The following table lists 9 crystals of three elements together with their density and mean nearest-neighbour distance, values that were obtained from HSE06 calculations carried out in the unnamed plane-wave code. It should be kept in mind that the mean atomic mass is determined by the formula and is not an outcome of the calculations.

| crystal | density (g/cm³) | mean atomic mass (u) | mean nearest-neighbour distance (Å) |
|---|---|---|---|
| Hf2TaC3 (I4/mmm) | 13.3 | 95.66 | 2.25 |
| TiTa2N (P4/nmm) | 12.5 | 105.94 | 2.21 |
| Pb2TeS (Pmmm) | 7.8 | 143.51 | 3.05 |
| ZnHgSe2 (Cm) | 6.7 | 105.98 | 2.52 |
| SrCuGe3 (Fmm2) | 6.1 | 73.81 | 2.65 |
| Sr2ZnPt (R3m) | 5.4 | 108.93 | 2.91 |
| MgCd5Te6 (Pm) | 5.3 | 112.66 | 2.83 |
| Sn2TeS3 (R-3m) | 4.9 | 76.87 | 2.63 |
| Si6Ge5C (P31m) | 4.0 | 45.31 | 2.19 |

On the whole, crystals with a larger mean nearest-neighbour distance also tend to have a higher mean atomic mass, although the tendency is not without exceptions. The comparison between SrCuGe3 and TiTa2N does not fit this picture. The mean nearest-neighbour distance of SrCuGe3 is 2.65 Å, larger than the 2.21 Å of TiTa2N, but the mean atomic mass of SrCuGe3 is lower, at 73.81 u compared with 105.94 u. Of all the crystals listed, Pb2TeS shows the largest mean nearest-neighbour distance (3.05 Å), while the smallest mean nearest-neighbour distance belongs to Si6Ge5C (2.19 Å).